# Summary of gap between filled and empty levels and maximum atomic spin moment for point defects in crystals that contain nitrogen

For 12 point defects in crystals that contain nitrogen, the gap between filled and empty levels and maximum atomic spin moment were calculated with r2SCAN+rVV10, using the unnamed plane-wave code, and are summarised in the table. The crystal structures had been relaxed beforehand with r2SCAN.

```json
[
  {"crystal": "MnSiN2", "crystal structure": "Pna2_1", "defect": "Sb-doped, cell of 32 atoms", "gap between filled and empty levels (eV)": 0.4, "max. spin moment of an atom (μB)": 3.908},
  {"crystal": "InN", "crystal structure": "wurtzite", "defect": "12.5% Mn", "gap between filled and empty levels (eV)": 0.0, "max. spin moment of an atom (μB)": 3.518},
  {"crystal": "Al2Ga3InN6", "crystal structure": "Cm", "defect": "25% Mn", "gap between filled and empty levels (eV)": 0.2, "max. spin moment of an atom (μB)": 3.232},
  {"crystal": "Si2GeN4", "crystal structure": "P1", "defect": "Si vacancy (site 8 of 8), cell of 27 atoms", "gap between filled and empty levels (eV)": 0.7, "max. spin moment of an atom (μB)": 0.649},
  {"crystal": "Ge2SnN4", "crystal structure": "P2_1/m", "defect": "Sn vacancy, cell of 27 atoms", "gap between filled and empty levels (eV)": 0.5, "max. spin moment of an atom (μB)": 0.647},
  {"crystal": "Sc3AlGa2N6", "crystal structure": "Cm", "defect": "Ga vacancy (site 2 of 2), cell of 35 atoms", "gap between filled and empty levels (eV)": 0.3, "max. spin moment of an atom (μB)": 0.608},
  {"crystal": "YAlGa4N6", "crystal structure": "Cm", "defect": "Ga vacancy (site 2 of 2), cell of 35 atoms", "gap between filled and empty levels (eV)": 0.8, "max. spin moment of an atom (μB)": 0.574},
  {"crystal": "AlN", "crystal structure": "wurtzite", "defect": "middle pair of Na dopants, cell of 48 atoms", "gap between filled and empty levels (eV)": 0.2, "max. spin moment of an atom (μB)": 0.564},
  {"crystal": "Al2GaInN4", "crystal structure": "P-42m", "defect": "N interstitial, cell of 65 atoms", "gap between filled and empty levels (eV)": 1.4, "max. spin moment of an atom (μB)": 0.240},
  {"crystal": "Al2GaN3", "crystal structure": "P3m1", "defect": "Cd-doped, cell of 48 atoms", "gap between filled and empty levels (eV)": 0.0, "max. spin moment of an atom (μB)": 0.225},
  {"crystal": "CuPN2", "crystal structure": "I-42d", "defect": "Te-doped, cell of 32 atoms", "gap between filled and empty levels (eV)": 0.4, "max. spin moment of an atom (μB)": 0.184},
  {"crystal": "Al3BN4", "crystal structure": "Cmc2_1", "defect": "Zn-doped, cell of 48 atoms", "gap between filled and empty levels (eV)": 0.0, "max. spin moment of an atom (μB)": 0.125}
]
```

No consistent tendency linking the gap between filled and empty levels to the maximum atomic spin moment is observed in the table.